Listed here are 10 films that contain aluminium with their minimum direct gap, ionisation energy and electron affinity. The values were calculated with r2SCAN, using the unnamed code.

```
crystal            crystal structure                   film  minimum direct gap (eV)  ionisation energy (eV)  electron affinity (eV)
Al2Ga3InSb6(010)                  Cm                  6.6 Å                      0.6                     4.9                   4.657
AlGa3P2N2(010)                    Cm                  5.3 Å                      1.2                     5.6                   4.323
AlGa2InSb4(11-20)                R3m                  8.8 Å                      1.3                     4.9                   3.887
AlAgO2(10-10)               P6_3/mmc                 12.5 Å                      2.3                     5.4                   3.865
Al2PN(11-20)                    P3m1                  8.7 Å                      1.5                     5.2                   3.687
ZnAl4As4Se(11-20)                R3m                  4.0 Å                      2.4                     5.9                   3.523
AlBN2(010)                    Pmc2_1                 15.1 Å                      2.6                     5.4                   2.845
Sc3AlN4(11-20)                  R-3m                  6.2 Å                      1.9                     3.8                   2.288
ScAlN2(110)                   P4/mmm                  8.6 Å                      1.8                     3.7                   1.895
KAlHF3(100)                        –  7 Å, H at the surface                      6.7                     7.5                   1.036
```

The minimum direct gap ranges from 0.6 eV for Al2Ga3InSb6(010) to 6.7 eV for KAlHF3(100). On the whole, the minimum direct gap is smaller where the electron affinity is larger. One exception is ZnAl4As4Se(11-20): its electron affinity of 3.523 eV is larger than the 1.895 eV of ScAlN2(110), but its minimum direct gap, 2.4 eV, is larger than that of ScAlN2(110), 1.8 eV. Crystals that contain gallium, 3 in number, show a mean minimum direct gap of 1.0 eV, compared with 2.7 eV for the rest.